The table lists the longitudinal speed of sound and heat capacity at 300 K of 14 crystals of space group Pm-3m, calculated with PET-OMAD-S in UPET 0.3.1.

| crystal | longitudinal speed of sound (km/s) | isobaric heat capacity at 300 K (J/(K·mol of atoms)) |
|---|---|---|
| Pb4SeS3 | 3.304 | 25.90 |
| CaPb3Te4 | 3.081 | 25.57 |
| CsK3F4 | 3.837 | 25.16 |
| RbK3F4 | 4.291 | 24.97 |
| Sr4TeSe3 | 4.118 | 24.84 |
| La3InN | 3.966 | 24.31 |
| Ca4Se3S | 5.191 | 24.21 |
| YSc3Sb4 | 4.481 | 24.18 |
| Ca3MgS4 | 6.643 | 24.04 |
| Sc3PbC | 5.610 | 21.99 |
| CdNi3C | 5.739 | 21.80 |
| TaO | 5.915 | 20.26 |
| Zr3NbC4 | 7.819 | 18.99 |
| Ti3NbC4 | 8.991 | 17.85 |

Among these crystals, the longitudinal speed of sound is highest for Ti3NbC4 (8.991 km/s) and lowest for CaPb3Te4 (3.081 km/s). In general, the heat capacity at 300 K is lower where the longitudinal speed of sound is higher. RbK3F4 and La3InN are one exception to this tendency: RbK3F4 has the higher longitudinal speed of sound (4.291 km/s against 3.966 km/s), yet its heat capacity at 300 K is higher (24.97 J/(K·mol of atoms) against 24.31 J/(K·mol of atoms)). The mean longitudinal speed of sound is 7.040 km/s for the 4 crystals that contain carbon and 4.483 km/s for the others.